Calculated bulk modulus, Young's modulus and density for crystals that contain gallium

The values of bulk modulus, Young's modulus and density below were calculated, not measured. They cover 12 crystals that contain gallium and were obtained with PET-OMat-S in UPET. The mean atomic mass comes directly from the formula, not from the calculations.

\begin{tabular}{lrrrrr}
\hline
crystal & structure & mean atomic mass (u) & bulk modulus (GPa) & Young's modulus (GPa) & density (g/cm³) \\
\hline
Ga5As2P3 & R3m & 59.14 & 68.3 & 108.4 & 4.464 \\
Al2GaInSb2As2 & Fmm2 & 78.98 & 51.3 & 72.8 & 4.655 \\
AlGa3SbAs3 & R3m & 72.83 & 55.8 & 88.8 & 4.782 \\
Mn2GaAgSe4 & I-42m & 75.42 & 49.7 & 42.5 & 4.891 \\
AlGa3Sb2As2 & Pm & 78.69 & 52.5 & 82.2 & 4.895 \\
AlGa2InSb4 & Cm & 96.04 & 42.8 & 61.0 & 5.044 \\
Al4GaIn3 & Pm & 65.26 & 47.2 & 23.3 & 5.116 \\
Ga5BiSb4 & Cm & 104.46 & 41.0 & 65.9 & 5.644 \\
Ga3InAsN3 & P3m1 & 55.12 & 107.2 & 135.6 & 5.931 \\
Ti2GaMo & P4/mmm & 65.35 & 135.0 & 151.6 & 6.813 \\
Mn2GaCoN & P4/mmm & 50.51 & 178.3 & 202.8 & 7.800 \\
TaNbGa6 & Cmmm & 86.52 & 124.9 & 194.2 & 8.946 \\
\hline
\end{tabular}

Mn2GaCoN has the highest bulk modulus in the table, at 178.3 GPa. Ga5BiSb4 has the lowest, at 41.0 GPa. Sorting by the bulk modulus roughly sorts the crystals by the Young's modulus as well, in the same direction. Mn2GaAgSe4 and Ga5BiSb4 go against the tendency. The bulk modulus is higher for Mn2GaAgSe4, at 49.7 GPa against 41.0 GPa. Its Young's modulus is still lower, at 42.5 GPa against 65.9 GPa. Averaged over the 5 crystals that contain antimony, the bulk modulus is 48.7 GPa. The remaining crystals give 101.5 GPa.